Crystals that contain palladium: longitudinal speed of sound, elastic constant C11, mean nearest-neighbour distance and density

Calculations with HSE06 in the unnamed code provide the longitudinal speed of sound, elastic constant C11, mean nearest-neighbour distance and density of 10 crystals that contain palladium, which are given in the table below.

```
crystal,longitudinal speed of sound (km/s),C11 (GPa),mean nearest-neighbour distance (Å),density (g/cm³)
Sr2ZrPdO6 (Fm-3m),7.2,367.3,2.1432,6.1
Ba2ZrPdO6 (Fm-3m),6.6,329.6,2.1835,7.0
Zr3Al3Cu2Pd (P-62m),6.0,217.7,2.6126,6.4
AlPd (CsCl type),5.6,211.6,2.6433,7.8
TiPd7 (Fm-3m),5.0,229.2,2.7589,11.1
AlPd3 (I4/mcm),4.9,264.9,2.5495,9.9
NiPd2Sn (P4/mmm),4.9,236.2,2.7596,10.9
Ta3Pd (Pm-3n),4.8,435.4,2.6578,15.7
CuPd2Sn (P4/mmm),4.5,189.9,2.7186,10.6
Y3Zn2Pd (P4/mmm),4.3,113.5,3.0599,6.2
```

The longitudinal speed of sound is highest for Sr2ZrPdO6, at 7.2 km/s, and lowest for Y3Zn2Pd, at 4.3 km/s. As the longitudinal speed of sound increases, the mean nearest-neighbour distance mostly decreases. Not every pair follows this pattern. For AlPd the longitudinal speed of sound is 5.6 km/s and for AlPd3 it is 4.9 km/s, so AlPd has the higher longitudinal speed of sound, yet the mean nearest-neighbour distance of AlPd, 2.6433 Å, is larger than the 2.5495 Å of AlPd3. Of the crystals in the table, 3 contain zirconium. Their mean longitudinal speed of sound is 6.6 km/s, and that of the others 4.9 km/s.